The following table holds calculated values. It gives the lattice parameter a and density for 10 crystals of space group P3m1 that contain carbon. The calculations used LDA in SIESTA.

```
crystal      a (Å)  density (g/cm³)
GePb8C7       3.78              9.5
Si5C          3.56              2.6
Ta3Ge2Pb3C4   3.41             10.0
Nb3Ge2Sn3C4   3.33              6.5
Hf3Ta3Ge2C4   3.33             10.6
TaSnPbC       3.31             10.6
GeSnCO        3.21              6.5
TiNb2CN2      3.06              7.4
Ta5MoC3N3     2.97             14.4
HfV5CN5       2.79              8.0
```

Sorting these crystals by density gives no clear pattern in the lattice parameter a. The mean lattice parameter a is 2.94 Å for the 3 crystals that contain nitrogen. It is 3.42 Å for all other crystals. Among these crystals, the lattice parameter a is largest for GePb8C7 (3.78 Å). It is smallest for HfV5CN5 (2.79 Å).

Volumes from LDA tend to be slightly smaller than measured ones. As a result, the densities come out slightly too high.